### Comparing band gap, density and formation energy across crystals of space group I-4 that contain antimony

This table gives calculated band gap, density and formation energy for 16 crystals of space group I-4 that contain antimony. All values come from PBEsol calculations that we run in VASP 6.6.1.

```
crystal     band gap (eV)  density (g/cm³)  formation energy (eV/atom)
CsSb4F13             4.48            4.821                      -2.447
Ga5SbP4              1.26            4.588                      -0.323
Al4SbAsP2            1.08            3.305                      -0.395
ScCdSbS4             0.91            3.642                      -0.704
InCdSbS4             0.83            4.311                      -0.327
Ga4SbAsP2            0.69            4.938                      -0.284
MgZnSi2Sb4           0.46            4.591                       0.038
MgCdPb2Sb4           0.00            6.005                       0.071
GaInSb2N4            0.00            6.409                       0.369
AlIn4SbAs4           0.00            5.354                      -0.204
HfSi4GeSb8           0.00            6.114                       0.239
Be2SiSnSb4           0.00            5.217                       0.079
MgZnPb2Sb4           0.00            6.025                       0.063
ZnCdSn2Sb4           0.00            5.737                      -0.002
MgZnGe2Sb4           0.00            5.052                       0.009
MgZnSn2Sb4           0.00            5.165                      -0.050
```

GaInSb2N4 has the highest formation energy in the table (0.369 eV/atom), and CsSb4F13 has the lowest formation energy (-2.447 eV/atom). As a rule, the table shows a higher formation energy for crystals whose density is higher. AlIn4SbAs4 does not follow this trend. Its density is higher than that of MgZnSi2Sb4 (5.354 g/cm³ against 4.591 g/cm³), but its formation energy is lower (-0.204 eV/atom against 0.038 eV/atom). The series MgZnSi2Sb4 0.038 eV/atom, MgZnGe2Sb4 0.009 eV/atom, MgZnSn2Sb4 -0.050 eV/atom, MgZnPb2Sb4 0.063 eV/atom replaces one element by the next one down its group, yet the formation energy does not change in one direction throughout.

Calculations of this kind do not show whether all of these crystals can be made, and some of them exist only on paper.